**Results for crystals of three elements: band gaps**

For 9 crystals of three elements, the band gaps were calculated with DSH. The calculations were performed with the unnamed code, and the results are collected in the table. The crystal structures were relaxed beforehand with r2SCAN. The mean atomic mass is not a calculated quantity. It follows directly from the chemical formula.

\begin{tabular}{lrrr}
\hline
crystal & structure & mean atomic mass (u) & band gap (eV) \\
\hline
Mg2TaN3 & C2/m & 45 & 2.446 \\
BiFeO3 & R3c & 63 & 4.010 \\
Ga2TeS2 & I4\_1md & 66 & 3.539 \\
BeCd3S4 & I-42m & 59 & 3.181 \\
CaWS4 & I4\_1/a & 59 & 2.009 \\
Ga2TeSe2 & I4\_1md & 85 & 3.046 \\
YSc3O6 & Pmn2\_1 & 32 & 5.194 \\
TaCd2N3 & C2/m & 75 & 2.067 \\
AlCuSe2 & P6\_3/mmc & 62 & 2.211 \\
\hline
\end{tabular}

Within this set, the band gaps and mean atomic masses show no evident correlation. Of the crystals listed, YSc3O6 has the largest band gap (5.194 eV) and CaWS4 the smallest band gap (2.009 eV).